## Log entry: band gaps of crystals of space group P4/m

Calculated values, HSE06 in VASP: band gaps for 7 crystals of space group P4/m, one row per crystal. The structures are not relaxed at this level. I took them from a PBE relaxation done beforehand. The mean atomic mass is not a result of the calculations. It follows from the formula.

| crystal | mean atomic mass (u) | band gap (eV) |
|---|---|---|
| LiAg2SbI6 | 111 | 0.417 |
| LiCu2SbI6 | 102 | 0.426 |
| Na2LiSbI6 | 94 | 0.474 |
| Cs2GeSnI6 | 122 | 1.004 |
| Li2TaSbO6 | 41 | 3.162 |
| Li2TaNbO6 | 38 | 3.290 |
| Li2TaPO6 | 32 | 3.364 |

The band gap runs from 0.417 eV for LiAg2SbI6 up to 3.364 eV for Li2TaPO6. On the whole the mean atomic mass falls as the band gap rises, with some exceptions. One exception is Cs2GeSnI6: its band gap is larger than that of LiCu2SbI6 (1.004 eV against 0.426 eV), yet its mean atomic mass is higher (122 u against 102 u). Averaged over the 3 crystals that contain tantalum, the band gap is 3.272 eV. For the rest it is 0.580 eV.